Reading a table of crystals of space group P-6m2: elastic constant C33, lattice parameter a and Poisson's ratio

The table below lists the elastic constant C33, lattice parameter a and Poisson's ratio of 7 crystals of space group P-6m2, all calculated with LDA in the unnamed plane-wave code.

| crystal | C33 (GPa) | a (Å) | Poisson's ratio |
|---|---|---|---|
| Sc2CdSnO6 | 150 | 3.4871 | 0.4015 |
| AlGaIn2O6 | 322 | 3.2595 | 0.3137 |
| GaN | 38 | 3.1743 | 0.3001 |
| HfWN2 | 679 | 2.8998 | 0.2356 |
| Al3Cd | 107 | 2.8936 | 0.3597 |
| B2PN | 31 | 2.8912 | 0.2865 |
| BN | 29 | 2.4887 | 0.2217 |

Looking down the elastic constant C33 column, the values run from 29 GPa for BN up to 679 GPa for HfWN2. Crystals with a higher elastic constant C33 tend, on the whole, to have a larger lattice parameter a as well. Compare HfWN2 with Sc2CdSnO6. The elastic constant C33 of HfWN2 is higher (679 GPa against 150 GPa), while its lattice parameter a is smaller (2.8998 Å against 3.4871 Å).